# Calculated mean nearest-neighbour distance, density of states near the Fermi level and band gap of films that contain oxygen

We calculate the mean nearest-neighbour distance, density of states near the Fermi level and band gap of 7 films that contain oxygen with r2SCAN, using VASP, and collect the values in the table below.

| crystal | crystal structure | film | mean nearest-neighbour distance (Å) | DOS within 0.2 eV of the Fermi level (states/eV per atom) | band gap (eV) |
|---|---|---|---|---|---|
| CdO(110) | rock salt | 6.6 Å | 2.260 | 0.15 | 0.0 |
| Ba2MoO4(001) | I4/mmm | 13.5 Å | 2.240 | 0.43 | 0.0 |
| Sr2CuO4(001) | I4/mmm | 12.2 Å | 2.096 | 0.41 | 0.0 |
| InAuO2(10-10) | R-3m | 4.8 Å | 2.024 | 0.93 | 0.0 |
| RuWO4(100) | Cmmm | 13.5 Å | 1.919 | 0.57 | 0.0 |
| TaO2(110) | I4_1/amd | 5.7 Å | 1.912 | 0.36 | 0.0 |
| VO2(001) | P4_2/mnm | 5.6 Å | 1.777 | 0.37 | 0.0 |

Of all entries, CdO(110) reaches the largest mean nearest-neighbour distance (2.260 Å), while VO2(001) shows the smallest (1.777 Å). The mean nearest-neighbour distance does not follow the density of states near the Fermi level in any clear way here.